Below you'll find lattice parameter a, elastic constant C11 and c-axis phonon-limited resistivity at 300 K of 16 crystals of space group P4/mmm that contain rhodium, as calculated with PBEsol in the unnamed plane-wave code.

| crystal | a (Å) | C11 (GPa) | c-axis phonon-limited resistivity at 300 K (μΩ cm) |
|---|---|---|---|
| AgRh3 | 2.7045 | 418.6 | 8 |
| Rh2WMo | 2.7196 | 624.2 | 7 |
| Al2CuRh3 | 2.9607 | 314.9 | 12 |
| Al3Rh2Ru | 2.9735 | 376.5 | 5 |
| Ti3Rh2Mo | 3.0975 | 274.3 | 42 |
| NbNi2Rh | 3.6815 | 375.2 | 11 |
| NbCo2Rh | 3.7027 | 416.6 | 10 |
| TaCo2Rh | 3.7039 | 430.1 | 10 |
| Al5RhW2 | 3.8041 | 242.9 | 76 |
| Al5RhMo2 | 3.8055 | 222.2 | 82 |
| TaRhRu2 | 3.8379 | 432.4 | 11 |
| Ta2Al5Rh | 3.8426 | 229.7 | 64 |
| NbRhIr2 | 3.8745 | 533.6 | 8 |
| TiAl2Rh | 3.8802 | 218.3 | 35 |
| TaAl2Rh | 3.9616 | 268.3 | 28 |
| AlCuRh2 | 4.1638 | 370.2 | 13 |

For Al3Rh2Ru the c-axis phonon-limited resistivity at 300 K is 5 μΩ cm, the lowest in the set, whereas Al5RhMo2 reaches 82 μΩ cm, the highest. In general, a higher c-axis phonon-limited resistivity at 300 K goes with a lower elastic constant C11 in this table. Against the tendency, TaRhRu2 and Al3Rh2Ru stand the other way round in elastic constant C11: TaRhRu2 has the higher c-axis phonon-limited resistivity at 300 K (11 μΩ cm vs. 5 μΩ cm), but an elastic constant C11 of 432.4 GPa, which is higher than 376.5 GPa. Averaged over the 8 crystals that contain aluminium, the c-axis phonon-limited resistivity at 300 K is 39 μΩ cm, compared with 13 μΩ cm for the rest.